Logged here are 19 crystals that contain gold with their maximum atomic spin moments, computed at the r2SCAN level using VASP. The geometries used here come from an earlier relaxation with PBE+U. No calculation was needed for the mean atomic mass, which is fixed by the formula.

<table>
<tr><th>crystal</th><th>mean atomic mass (u)</th><th>max. spin moment of an atom (μB)</th></tr>
<tr><td>Sr2CoAu2O6 (I4/mmm)</td><td>65.8</td><td>2.35</td></tr>
<tr><td>Cs2CoAuF6 (R-3m)</td><td>63.6</td><td>3.13</td></tr>
<tr><td>MnAu4WO6 (P-1)</td><td>93.6</td><td>2.91</td></tr>
<tr><td>Na4CoAuO5 (Cmcm)</td><td>38.9</td><td>2.92</td></tr>
<tr><td>CoAuF3 (R-3c)</td><td>62.6</td><td>2.79</td></tr>
<tr><td>NiAu10Pb3O12 (C2)</td><td>109.3</td><td>1.64</td></tr>
<tr><td>Cs2MnAuF6 (Fm-3m)</td><td>63.2</td><td>4.14</td></tr>
<tr><td>MnFeAuO4 (Pnma)</td><td>53.1</td><td>4.03</td></tr>
<tr><td>V2AgAuO4 (Ama2)</td><td>58.8</td><td>1.83</td></tr>
<tr><td>Ni2AgAuO4 (P6_3/mmc)</td><td>60.8</td><td>1.17</td></tr>
<tr><td>MgCrAu2F7 (Imma)</td><td>54.8</td><td>2.86</td></tr>
<tr><td>KFeAuF5 (Imma)</td><td>48.4</td><td>4.22</td></tr>
<tr><td>FeAuF3 (C2/c)</td><td>62.0</td><td>3.70</td></tr>
<tr><td>MnAu2SiO4 (Pc)</td><td>67.6</td><td>4.52</td></tr>
<tr><td>Mn4Ni3AuO12 (Im-3)</td><td>39.2</td><td>3.12</td></tr>
<tr><td>K2CrAuF8 (Immm)</td><td>39.9</td><td>2.91</td></tr>
<tr><td>CoAuPO4 (Cmcm)</td><td>50.1</td><td>2.73</td></tr>
<tr><td>K4MnAuO5 (Cmcm)</td><td>44.4</td><td>3.60</td></tr>
<tr><td>MnAu2F6 (P4_2/mnm)</td><td>62.5</td><td>3.97</td></tr>
</table>

Maximum atomic spin moment runs from 1.17 μB for Ni2AgAuO4 up to 4.52 μB for MnAu2SiO4. Maximum atomic spin moment and mean atomic mass do not appear to be connected in any clear way across these crystals. Splitting the table, the 3 crystals that contain nickel average 1.98 μB in maximum atomic spin moment, and the rest average 3.29 μB.